Calculated electron affinity and mean nearest-neighbour distance are given below for 12 films that contain zinc. All values were obtained with PBEsol using VASP 6.6.1.

| crystal | crystal structure | film | electron affinity (eV) | mean nearest-neighbour distance (Å) |
|---|---|---|---|---|
| MgZn3S4(100) | Pmn2_1 | 7.7 Å | 3.387 | 2.283 |
| MgZnSeS(11-20) | R3m | 8.0 Å | 3.585 | 2.358 |
| Mg4ZnO5(010) | Immm | 8.4 Å | 2.199 | 2.096 |
| Mg2Zn3Te5(100) | Imm2 | 6.6 Å | 3.659 | 2.628 |
| Zn3Te2Se(10-10) | – | 11 Å, Se at the surface | 3.916 | 2.501 |
| Mg2Zn3S5(11-20) | R3m | 3.9 Å | 3.258 | 2.278 |
| ZnTe(11-20) | wurtzite | 8.5 Å | 3.240 | 2.580 |
| ScZnInO4(11-20) | R3m | 3.4 Å | 3.654 | 1.960 |
| MgZnSe2(11-20) | – | 8 Å, Se at the surface | 3.661 | 2.434 |
| ZnHgTeSe(11-20) | P3m1 | 12.9 Å | 4.607 | 2.515 |
| MgZn2CdTe4(010) | Cm | 11.0 Å | 3.621 | 2.647 |
| ZnCdO2(11-20) | P3m1 | 8.4 Å | 5.010 | 1.983 |

In terms of electron affinity, ZnCdO2(11-20) comes top with 5.010 eV and Mg4ZnO5(010) bottom with 2.199 eV. The electron affinity and the mean nearest-neighbour distance do not appear to be related in any consistent way here.